### Crystals that contain hafnium and their calculated density and formation energy

This table gives the density and formation energy of 17 crystals that contain hafnium as calculated with r2SCAN in VASP.

| crystal | density (g/cm³) | formation energy (eV/atom) |
|---|---|---|
| HfWSi (I4mm) | 12.975 | -0.22 |
| HfWO4 (P2_1) | 10.843 | -2.78 |
| Hf5P4C (I4/m) | 10.137 | -1.28 |
| CaHf2PbO6 (I-42m) | 8.749 | -3.27 |
| BaSrHf2O6 (Cmcm) | 8.015 | -3.74 |
| Hf2SiN4 (P-3m1) | 7.880 | -1.18 |
| Hf3TiSe8 (P1) | 7.566 | -1.28 |
| HfSiGeSnO8 (I-4) | 7.278 | -2.59 |
| MgHfN2 (I-42d) | 6.865 | -1.57 |
| HfTiNb2O8 (Pm) | 6.417 | -3.19 |
| HfTiGe2O6 (P4/mmm) | 6.204 | -2.22 |
| ZrHfTi2Si4 (Pmmm) | 6.170 | -0.48 |
| ZrHfS4 (R-3m) | 5.690 | -1.49 |
| SrHfS3 (P3m1) | 5.132 | -1.84 |
| HfSi5N8 (I-4) | 4.899 | -1.21 |
| Mg2ZrHfTi2O10 (Cm) | 4.826 | -3.45 |
| Sr3HfSn2S9 (Cmmm) | 4.320 | -1.32 |

Between the formation energy and the density, no consistent trend can be seen here. Averaged over the 3 crystals that contain sulfur, the density is 5.047 g/cm³, and over the remaining ones it is 7.773 g/cm³.